# Computed shear modulus, volume per atom and lattice parameter c in a set of crystals of the NiAs type that contain antimony

This table holds calculated shear modulus, volume per atom and lattice parameter c for 6 crystals of the NiAs type that contain antimony. The method was PET-OMAD-S, and the program UPET 0.3.1.

| crystal | shear modulus (GPa) | volume per atom (Å³) | c (Å) |
|---|---|---|---|
| BiSb | 16.95 | 31.675 | 7.7365 |
| AlSb | 17.15 | 23.069 | 6.3181 |
| PdSb | 28.88 | 20.170 | 5.5812 |
| NiSb | 53.09 | 16.867 | 5.0807 |
| GaSb | 7.69 | 23.483 | 6.7292 |
| CoSb | 69.10 | 16.261 | 5.1169 |

The lattice parameter c ranges from 5.0807 Å for NiSb to 7.7365 Å for BiSb. As a tendency, the crystals whose lattice parameter c is larger also show a larger volume per atom. CoSb and NiSb do not follow the tendency. The lattice parameter c is 5.1169 Å for CoSb and 5.0807 Å for NiSb, so larger for CoSb, while the volume per atom of CoSb (16.261 Å³) is smaller than that of NiSb (16.867 Å³).